**Table of volume per atom and bulk modulus for crystals that contain indium**

The table lists the volume per atom and bulk modulus of 9 crystals that contain indium, calculated with PBEsol in VASP.

```
crystal       structure  volume per atom (Å³)  bulk modulus (GPa)
Sc4AlInN6            Pm                10.989              211.05
ScIn2Cu3O6        P-3m1                13.315              138.80
AlGaIn2As2P2       Fmm2                23.987               68.90
AlIn3As2P2           Pm                25.314               65.12
Ga3InSb2P2         Fmm2                25.399               60.81
In4As3P            Pmm2                27.533               57.97
AlIn3Sb2As2        Cmm2                29.922               50.29
Al2GaInSb4           Cm                30.354               50.47
LiInTe2            P3m1                32.005               24.42
```

In most cases, the larger the volume per atom, the lower the bulk modulus. Exceptions exist. One is Al2GaInSb4, whose volume per atom of 30.354 Å³ is larger than the 29.922 Å³ of AlIn3Sb2As2, while its bulk modulus of 50.47 GPa is higher than the 50.29 GPa of AlIn3Sb2As2.